Values of volume per atom and minimum direct gap for 9 crystals that contain germanium follow. They were calculated with PBE in SIESTA 5.4.2.

| crystal | structure | volume per atom (Å³) | minimum direct gap (eV) |
|---|---|---|---|
| Sr4GeBr4 | P-43m | 41.2 | 0.15 |
| SiGe | P3m1 | 22.4 | 0.18 |
| K2GeBr6 | P4/mnc | 31.3 | 0.80 |
| SiGeSn2O8 | I-4 | 10.6 | 0.87 |
| Si2Ge | Imma | 21.9 | 0.99 |
| MgZnGe2O4 | P3m1 | 14.7 | 1.17 |
| ZnGeN2 | P2_1/c | 12.5 | 1.48 |
| Mg3CdSi2Ge2N8 | P1 | 12.0 | 2.63 |
| Hf3GeO8 | R-3 | 11.1 | 3.49 |

As the minimum direct gap rises, the volume per atom mostly falls. Compared with SiGeSn2O8, ZnGeN2 has the larger minimum direct gap (1.48 eV against 0.87 eV), yet its volume per atom of 12.5 Å³ is larger than the 10.6 Å³ of SiGeSn2O8. The largest volume per atom belongs to Sr4GeBr4, at 41.2 Å³. The smallest volume per atom belongs to SiGeSn2O8, at 10.6 Å³. For the 3 crystals that contain oxygen, the volume per atom averages 12.1 Å³. The remaining crystals average 23.6 Å³. Measured volumes are usually slightly smaller than those from PBE, so measured densities are slightly higher.